Gallium vacancies and their outward shift of the neighbours and maximum atomic spin moment

This section reports the outward shift of the neighbours and maximum atomic spin moment of 10 gallium vacancies. The values were computed at the PBEsol level using VASP 6.6.1.

```
crystal      crystal structure                                      defect  mean outward shift of neighbours (Å)  max. spin moment of an atom (μB)
AlGaO3                     R32                Ga vacancy, cell of 39 atoms                                  0.14                              0.38
Ga2CdO4                 spinel                Ga vacancy, cell of 27 atoms                                  0.24                              0.36
Ga2O3                     Ia-3  Ga vacancy (site 2 of 2), cell of 39 atoms                                  0.19                              0.25
Al2Ga3InN6                  Pm  Ga vacancy (site 1 of 3), cell of 23 atoms                                  0.20                              0.47
ScAlGaInO6                  R3                Ga vacancy, cell of 39 atoms                                  0.23                              0.41
MgGa3InCdO8                R3m                Ga vacancy, cell of 27 atoms                                  0.20                              0.55
AlGa2InO6                   Cm  Ga vacancy (4-fold site), cell of 29 atoms                                  0.02                              0.56
ScGaO3                     R32                Ga vacancy, cell of 39 atoms                                  0.23                              0.34
GaAlN2                    P3m1                Ga vacancy, cell of 35 atoms                                  0.16                              0.42
Ga2HgSe4                   I-4  Ga vacancy (site 2 of 2), cell of 34 atoms                                 -0.59                              0.12
```

No clear trend connects the maximum atomic spin moment with the outward shift of the neighbours here.